We calculated the electron affinity, surface energy and ionisation energy of 8 films with (11-20) faces with r2SCAN, using GPAW 26.7.0, and collected the results in this table.

```
crystal	crystal structure	film	electron affinity (eV)	surface energy (J/m²)	ionisation energy (eV)
ZnCuTeS(11-20)	R3m	7.6 Å	5.3	0.429	5.42
Zn3SeS2(11-20)	P3m1	7.7 Å	3.4	0.471	6.20
YH2Cl(11-20)	P6/mmm	7.6 Å	3.2	0.535	5.47
ZrHfSe4(11-20)	R-3m	9.9 Å	4.8	-0.290	4.88
Hg2TeSe(11-20)	R3m	6.9 Å	4.3	0.181	5.30
LuYO3(11-20)	P3m1	5.5 Å	1.4	1.743	3.98
ZnCdSe2(11-20)	P3m1	8.3 Å	3.9	0.296	6.11
Al2AsP(11-20)	R3m	3.9 Å	3.6	0.738	6.14
```

There is a general tendency here: the electron affinity is mostly smaller where the surface energy is higher. Not every pair fits. The surface energy of ZnCuTeS(11-20) is higher than that of Hg2TeSe(11-20) (0.429 J/m² against 0.181 J/m²), and still the electron affinity of ZnCuTeS(11-20) is larger (5.3 eV against 4.3 eV). For the 4 crystals that contain selenium, the mean surface energy comes to 0.164 J/m². The remaining crystals average 0.861 J/m². The surface energy ranges from −0.290 J/m² for ZrHfSe4(11-20) up to 1.743 J/m² for LuYO3(11-20).